For 14 crystals of space group P-42m, lattice parameter c, elastic constant C12 and maximum zone-centre phonon frequency without LO shift were calculated with SevenNet-l3i5, using SevenNet. The results are collected below.

```
crystal      c (Å)  C12 (GPa)  max. phonon at Γ, no LO shift (cm⁻¹)
TaCuAg2Te4  6.0717         10                                   190
Zr2HfGeSe8  6.6360         70                                   201
Zr2HfGeS8   6.2918         72                                   340
ZrHf2TiS8   6.2390         64                                   366
Si6SnPb     5.9578         45                                   430
Si6SnC      5.1685         75                                   560
Ga2InSbN4   4.9031        114                                   586
AlGa2AsN4   4.5880        125                                   625
HfNb3O8     5.1878        159                                   628
Al2GaAsN4   4.5927        123                                   629
YAlGa2N4    4.6453        133                                   690
ScAlGa2N4   4.5621        129                                   690
ScAl2GaN4   4.6024        129                                   694
YAl2GaN4    4.7775        126                                   696
```

A higher elastic constant C12 tends to come with a higher maximum zone-centre phonon frequency without LO shift. The trend does not always hold. HfNb3O8 has a higher elastic constant C12 than YAl2GaN4 (159 GPa against 126 GPa), yet its maximum zone-centre phonon frequency without LO shift is lower: 628 cm⁻¹ compared with 696 cm⁻¹.

HfNb3O8 and TaCuAg2Te4 mark the two ends of the range in elastic constant C12, with 159 GPa and 10 GPa. The mean elastic constant C12 is 126 GPa among the 7 crystals that contain gallium and 71 GPa among the others.